The table below lists the maximum atomic spin moment and maximum gap near the Fermi level of 6 point defects in crystals that contain oxygen, as calculated with HSE06 in VASP. All structures were relaxed beforehand with r2SCAN+rVV10, and these geometries were kept for the present calculations.

```
crystal  crystal structure                       defect  max. spin moment of an atom (μB)  max. gap near the Fermi level (eV)
CrClO                 Pmmn  O vacancy, cell of 23 atoms                             2.928                                1.69
HgO                 P3_221                     16.7% Co                             2.696                                1.57
NiH2O2               P-3m1  O vacancy, cell of 44 atoms                             1.737                                4.17
MoO3                  Pnma                     12.5% Mn                             1.172                                1.82
CuSiO3                Pmma   Sn-doped, cell of 30 atoms                             0.754                                3.46
PbO                 P4/nmm   In-doped, cell of 32 atoms                             0.277                                1.30
```

When the maximum gap near the Fermi level is compared with the maximum atomic spin moment across the table, no systematic trend emerges. Of the crystals listed, the O vacancy in NiH2O2 has the largest maximum gap near the Fermi level, 4.17 eV, and In-doped PbO has the smallest maximum gap near the Fermi level, 1.30 eV.